## The minimum direct gap, density and volume per atom of crystals that contain lead

Using the unnamed code and the HSE06 method, we computed the minimum direct gap, density and volume per atom for 10 crystals that contain lead, and the table gathers them in one place. The mean atomic mass in the table is not a result of the calculations. It follows directly from the chemical formula.

```json
[
  {"crystal": "ScTaPb2O6", "structure": "P2_1/c", "minimum direct gap (eV)": 3.6, "mean atomic mass (u)": 73.63, "density (g/cm³)": 9.2, "volume per atom (Å³)": 13.31},
  {"crystal": "SiPb2O4", "structure": "I4/mmm", "minimum direct gap (eV)": 3.0, "mean atomic mass (u)": 72.35, "density (g/cm³)": 9.1, "volume per atom (Å³)": 13.23},
  {"crystal": "BePbN2", "structure": "I-42d", "minimum direct gap (eV)": 1.2, "mean atomic mass (u)": 61.06, "density (g/cm³)": 8.7, "volume per atom (Å³)": 11.69},
  {"crystal": "PbTe", "structure": "rock salt", "minimum direct gap (eV)": 1.2, "mean atomic mass (u)": 167.40, "density (g/cm³)": 8.0, "volume per atom (Å³)": 34.61},
  {"crystal": "SrPbO2", "structure": "P-3m1", "minimum direct gap (eV)": 1.6, "mean atomic mass (u)": 81.70, "density (g/cm³)": 7.9, "volume per atom (Å³)": 17.19},
  {"crystal": "PbS", "structure": "rock salt", "minimum direct gap (eV)": 0.9, "mean atomic mass (u)": 119.63, "density (g/cm³)": 7.5, "volume per atom (Å³)": 26.58},
  {"crystal": "PbSeS", "structure": "P4/mbm", "minimum direct gap (eV)": 1.0, "mean atomic mass (u)": 106.08, "density (g/cm³)": 6.9, "volume per atom (Å³)": 25.42},
  {"crystal": "Sn2Pb3S5", "structure": "R-3m", "minimum direct gap (eV)": 0.3, "mean atomic mass (u)": 101.93, "density (g/cm³)": 6.6, "volume per atom (Å³)": 25.76},
  {"crystal": "MgPb2S3", "structure": "P-3m1", "minimum direct gap (eV)": 1.4, "mean atomic mass (u)": 89.15, "density (g/cm³)": 6.3, "volume per atom (Å³)": 23.50},
  {"crystal": "GePbP2", "structure": "I-42d", "minimum direct gap (eV)": 0.5, "mean atomic mass (u)": 85.44, "density (g/cm³)": 6.0, "volume per atom (Å³)": 23.80}
]
```

There is a general tendency in the table for a higher density to go along with a larger minimum direct gap. One exception is PbS. Its density of 7.5 g/cm³ is higher than the 6.3 g/cm³ of MgPb2S3, but its minimum direct gap, at 0.9 eV, is smaller than that of MgPb2S3, at 1.4 eV. Of the crystals in the table, 3 contain oxygen. Their mean density is 8.7 g/cm³, against 7.1 g/cm³ for the others.